For 8 crystals of three elements, the table shows the effective electron masses. These were obtained from MS1 calculations in VASP. Unlike the other columns, the mean atomic mass comes from the formula alone.

<table>
<tr><th>crystal</th><th>mean atomic mass (u)</th><th>electron mass (mₑ)</th></tr>
<tr><td>MgTiN2 (I-42d)</td><td>25.0</td><td>0.85</td></tr>
<tr><td>GdGa3O6 (C2/m)</td><td>46.2</td><td>0.31</td></tr>
<tr><td>Ba3Ga2O6 (I4/mmm)</td><td>58.9</td><td>0.35</td></tr>
<tr><td>MgZn3Se4 (P3m1)</td><td>67.0</td><td>0.14</td></tr>
<tr><td>MgGa2Se4 (I-4)</td><td>68.5</td><td>0.22</td></tr>
<tr><td>YBiO3 (P3m1)</td><td>69.2</td><td>0.50</td></tr>
<tr><td>LaAlSe3 (R-3c)</td><td>80.6</td><td>0.74</td></tr>
<tr><td>ZrPb2O4 (I4/mmm)</td><td>81.4</td><td>0.40</td></tr>
</table>

At the top of the range in effective electron mass stands MgTiN2, with 0.85 mₑ. At the bottom stands MgZn3Se4, with 0.14 mₑ. The mean atomic mass does not follow the effective electron mass in any clear way in this table.